**Minimum optical phonon frequency and elastic constant C44 of crystals that contain indium**

The following table gives calculated values for the minimum optical phonon frequency and elastic constant C44 of 12 crystals that contain indium. All values come from SevenNet-0 calculations performed in SevenNet 0.13.0.

```
crystal	structure	min. optical phonon at Γ (cm⁻¹)	C44 (GPa)
InBPN	P3m1	113.81	22.9
InBP2	P3m1	98.91	17.7
KInPt	half-Heusler	78.84	14.4
Sr3InO	Pm-3m	77.30	27.4
Al4GaInN6	P3m1	72.06	81.8
Zn2InAgS4	I-42m	64.18	27.9
InB3Sb2P2	R3m	43.51	19.4
InAg3O2	R-3m	35.32	3.0
InAgIr4O8	F-43m	34.29	25.0
Al2In2BiAs3	R3m	30.27	14.9
InAg5AsO6	P312	11.14	17.7
Sc2AlInN4	P4/mmm	-329.24	117.6
```

No clear relation between the elastic constant C44 and the minimum optical phonon frequency appears in this table. Averaged over the 3 crystals that contain aluminium, the minimum optical phonon frequency is −75.64 cm⁻¹. For the remaining crystals the average is 61.92 cm⁻¹. The minimum optical phonon frequency is highest for InBPN, with 113.81 cm⁻¹, and lowest for Sc2AlInN4, with −329.24 cm⁻¹.

The negative entries among the phonon frequencies represent imaginary modes, and a structure that has them is not stable in the form for which they were computed. Such calculations leave open whether every crystal listed can be made. Some exist only on paper.